For 6 crystals with the fluorite structure, the table gives the maximum atomic spin moments, as calculated with PBE in FLEUR MaX-R8.1. Structural relaxation was done separately, with PBEsol. The mean atomic mass follows directly from the formula and was not calculated.

```
crystal,max. spin moment of an atom (μB),mean atomic mass (u)
CrO2,1.93,28.00
PrO2,1.15,57.64
EuCl2,6.83,74.29
EuF2,6.83,63.32
CoCu2,1.49,62.01
NiPt2,0.87,149.62
```

Maximum atomic spin moment and mean atomic mass appear unrelated in these data.